## Minimum optical phonon frequency, maximum zone-centre phonon frequency without LO shift and mean nearest-neighbour distance for a set of crystals of four elements

Calculations with PBEsol, carried out in VASP, yielded the minimum optical phonon frequency, maximum zone-centre phonon frequency without LO shift and mean nearest-neighbour distance of the 11 crystals of four elements shown in the table.

```
crystal            min. optical phonon at Γ (cm⁻¹)  max. phonon at Γ, no LO shift (cm⁻¹)  mean nearest-neighbour distance (Å)
CsRbICl (P4mm)                                24.5                                  92.6                                 3.38
GaIn4Sb3As2 (R3m)                             25.9                                 207.9                                 2.68
Al4SbAs2P (P-42m)                             79.6                                 388.2                                 2.45
Ta2WMoP4 (Pmm2)                               73.9                                 427.3                                 2.47
NaHfCuN2 (P-4m2)                              77.1                                 517.8                                 2.19
ZnInNO (Pmc2_1)                               70.0                                 595.5                                 2.03
ScAl2GaN4 (R3m)                              130.9                                 746.3                                 2.08
Sr4TiSnO8 (C2/m)                              61.1                                 788.5                                 2.11
LaLuMgO4 (I4mm)                             -124.6                                 812.8                                 2.04
HfGeN2O (I4mm)                               145.1                                 864.6                                 1.89
MgTiB2O6 (R-3)                               234.1                                1203.7                                 1.51
```

The mean nearest-neighbour distance ranges from 1.51 Å for MgTiB2O6 to 3.38 Å for CsRbICl. A general tendency is observed for the maximum zone-centre phonon frequency without LO shift to fall as the mean nearest-neighbour distance rises. The tendency is not followed by Sr4TiSnO8 and ZnInNO. Although the mean nearest-neighbour distance of Sr4TiSnO8 is larger (2.11 Å against 2.03 Å), its maximum zone-centre phonon frequency without LO shift is higher than that of ZnInNO (788.5 cm⁻¹ against 595.5 cm⁻¹). Imaginary phonon frequencies are listed in the table as negative values. Their presence shows that the structure is not stable in the given form.